# Crystals that contain oxygen: formation energy, volume per atom and band gap

The table below lists formation energy, volume per atom and band gap for 16 crystals that contain oxygen, calculated with r2SCAN in the unnamed code.

| crystal | structure | formation energy (eV/atom) | volume per atom (Å³) | band gap (eV) |
|---|---|---|---|---|
| LaInO | P4/nmm | -2.28 | 23.9 | 0.0 |
| InAgO | P-42m | -0.30 | 20.1 | 0.0 |
| MgHfO3 | I4/mcm | -3.07 | 12.2 | 2.8 |
| MgZnAl2Ga2O8 | Imm2 | -2.63 | 9.9 | 4.3 |
| Ba3Ti2SnO9 | Cmm2 | -3.10 | 13.4 | 2.9 |
| VSnO2 | R-3m | -1.88 | 13.5 | 0.0 |
| LuAsO4 | I4_1/amd | -2.59 | 12.6 | 4.7 |
| WSiO4 | Cmmm | -2.38 | 9.3 | 0.0 |
| MoSe3O12 | P4 | -0.58 | 13.2 | 0.3 |
| Sr2ZrPbO6 | Amm2 | -2.69 | 14.8 | 1.3 |
| Al2PbO4 | Ama2 | -2.72 | 14.2 | 4.5 |
| LiTiO2 | I4_1/amd | -2.88 | 8.6 | 0.0 |
| Sr4TaAlO8 | C2/m | -3.25 | 13.7 | 3.5 |
| BaSc2TiO6 | R32 | -3.32 | 13.2 | 2.4 |
| CaRu2O6 | P-31m | -1.56 | 12.5 | 0.0 |
| HfNbO4 | Pmmn | -3.14 | 10.8 | 0.0 |

LaInO has the largest volume per atom here, at 23.9 Å³, and LiTiO2 the smallest, at 8.6 Å³. Knowing the formation energy of a crystal here says little about its volume per atom.